Computed effective hole mass and volume per atom for crystals of space group R-3m

Listed below are the effective hole mass and volume per atom of 10 crystals of space group R-3m, as calculated in GPAW 26.7.0 with r2SCAN.

| crystal | hole mass (mₑ) | volume per atom (Å³) |
|---|---|---|
| MgGeN2 | 0.7 | 9.42 |
| NaScO2 | 1.0 | 11.68 |
| TaCuN2 | 0.4 | 12.39 |
| NaAsF4 | 3.4 | 12.57 |
| La4HfTi3O14 | 0.7 | 13.26 |
| SnCN2 | 0.3 | 16.14 |
| NaTlS2 | 0.8 | 22.21 |
| ScTlSe2 | 0.3 | 26.09 |
| LaTlS2 | 0.4 | 29.35 |
| Rb4HgP2 | 2.1 | 40.25 |

The largest volume per atom in the table belongs to Rb4HgP2, at 40.25 Å³, while the smallest is that of MgGeN2, at 9.42 Å³. For the crystals considered here, the effective hole mass and the volume per atom vary largely independently of each other. A mean volume per atom of 12.65 Å³ is found for the 3 crystals that contain nitrogen, compared with 22.20 Å³ for the rest of the table.